Calculations with PBE in CP2K 2026.2 provided the Fermi velocity and density of states near the Fermi level of 12 crystals of space group P4mm, which are summarized in the table below. These calculations start from structures that had previously been relaxed with PBEsol. The mean atomic mass listed in the table is not a calculated result. It follows directly from the chemical formula.

```
crystal	mean Fermi velocity (×10⁵ m/s)	DOS within 0.2 eV of the Fermi level (states/eV per atom)	mean atomic mass (u)
CrInCoCu	1.8	1.4	72.3
TiNiPtRu	2.1	1.1	100.7
NiIrRuGe	2.5	1.5	106.2
TiAlCoRh	2.7	0.6	59.2
TiAlCoPt	2.9	0.8	82.2
TiAlCoIr	2.9	0.5	81.5
NbAlCoRu	2.9	0.7	70.0
TiAlRhIr	3.1	0.8	92.5
CoPtSiGe	3.2	0.6	88.7
IrRuGePb	4.1	0.6	143.3
IrRuSiGe	5.0	0.5	98.5
PtIrSiGe	5.1	0.4	122.0
```

The Fermi velocity ranges from 1.8 ×10⁵ m/s for CrInCoCu to 5.1 ×10⁵ m/s for PtIrSiGe. The density of states near the Fermi level and the Fermi velocity tend to move in opposite directions: a higher density of states near the Fermi level usually comes with a lower Fermi velocity. Against this trend, TiAlRhIr has a higher density of states near the Fermi level than TiAlCoRh (0.8 states/eV per atom versus 0.6 states/eV per atom), and still the Fermi velocity of TiAlRhIr is higher: 3.1 ×10⁵ m/s against 2.7 ×10⁵ m/s. Among the entries, 3 contain silicon. Their mean Fermi velocity is 4.4 ×10⁵ m/s, compared with 2.8 ×10⁵ m/s for the rest. It should be kept in mind that these calculations do not establish whether each crystal can actually be made. Some are known only as computed structures.